This table collects calculated mean nearest-neighbour distance and effective hole mass for 9 sheets that contain sulfur. The calculations were carried out in VASP with r2SCAN.

```
crystal     mean nearest-neighbour distance (Å)  hole mass (mₑ)
HfSn2Se3S3                               2.5872           0.275
Ge2SeS3                                  2.4266           0.355
MgSnS2                                   2.4829           1.538
Al8Te4Se3S                               2.5193           0.238
ZrHf2Se4S2                               2.6000           0.224
Sn3Se5S                                  2.6595           0.406
HfSn2S6                                  2.5566           0.398
Sn2Se3S                                  2.6502           0.433
Sn6TeSe10S                               2.6940           0.414
```

I could not find a clear connection between the effective hole mass and the mean nearest-neighbour distance in these results. The mean nearest-neighbour distance is largest for Sn6TeSe10S, at 2.6940 Å, and smallest for Ge2SeS3, at 2.4266 Å.